## Table of minimum optical phonon frequency and band gap, crystals that contain lead

Calculations with PBEsol in the unnamed code gave the minimum optical phonon frequency and band gap shown here. The set covers 11 crystals that contain lead. The column of mean atomic mass needs no calculation. The formula fixes it.

| crystal | structure | min. optical phonon at Γ (cm⁻¹) | mean atomic mass (u) | band gap (eV) |
|---|---|---|---|---|
| ScTaPb2O6 | I4/m | -75.8 | 73.63 | 2.3 |
| ZrTi2Pb3O9 | Cm | 29.4 | 63.50 | 2.1 |
| RbKPb2I6 | P4/mmm | -48.3 | 130.04 | 1.2 |
| Si2Ge3Pb | I-4m2 | 40.9 | 80.21 | 0.0 |
| Si14SnPb | P-42m | 62.3 | 44.94 | 0.0 |
| Ru4Si3Pb | R3 | 109.7 | 86.97 | 0.0 |
| Li4Ag2PbBi | R3m | 36.9 | 82.46 | 0.0 |
| HgPbSeS | P4/mmm | -30.6 | 129.71 | 0.0 |
| La5Pb3Cl | P6_3/mcm | 33.4 | 150.18 | 0.0 |
| SnPb2C3 | Imm2 | 80.1 | 94.86 | 0.0 |
| Sn2Pb3Se5 | R-3m | 34.7 | 125.39 | 0.0 |

- The minimum optical phonon frequency spans from -75.8 cm⁻¹ for ScTaPb2O6 to 109.7 cm⁻¹ for Ru4Si3Pb.
- In most cases, where the band gap is larger, the minimum optical phonon frequency is lower.
- Compare ZrTi2Pb3O9 and RbKPb2I6. ZrTi2Pb3O9 has the larger band gap, 2.1 eV against 1.2 eV. Its minimum optical phonon frequency, 29.4 cm⁻¹, is still higher than the -48.3 cm⁻¹ of RbKPb2I6.
- Mean minimum optical phonon frequency: 71.0 cm⁻¹ for the 3 crystals that contain silicon, 7.5 cm⁻¹ for the others.

With PBEsol, calculated band gaps usually come out below the measured ones. In this table, imaginary frequencies are written as negative numbers. A structure with an imaginary frequency is not stable in this form.